Listed here are 14 crystals of space group R3m with their density of states near the Fermi level and mean nearest-neighbour distance, each obtained from a PBEsol calculation in Quantum ESPRESSO.

| crystal | DOS within 0.2 eV of the Fermi level (states/eV per atom) | mean nearest-neighbour distance (Å) |
|---|---|---|
| TiCrSiC | 1.0 | 2.1329 |
| TaVMoC2 | 0.6 | 2.0981 |
| TiAl2Cu | 0.6 | 2.6582 |
| ZnIrAs2 | 0.4 | 2.3728 |
| ZnCoAsBr | 0.3 | 2.3134 |
| Hf3VC2N2 | 0.3 | 2.1957 |
| Hf5AlSiC3 | 0.3 | 2.3759 |
| HfTaNb2C4 | 0.3 | 2.2314 |
| AlInSbN | 0.2 | 2.1520 |
| B2SbN | 0.2 | 1.7737 |
| In4Sb2PN | 0.2 | 2.5022 |
| Si7Ge2Pb | 0.1 | 2.3905 |
| Ga4InAs2N3 | 0.1 | 2.0619 |
| SrLi3AuSb2 | 0.1 | 2.7888 |

In this table, density of states near the Fermi level and mean nearest-neighbour distance show no clear relation to each other. At 2.7888 Å, the mean nearest-neighbour distance of SrLi3AuSb2 is the largest in the set, while B2SbN comes lowest with 1.7737 Å.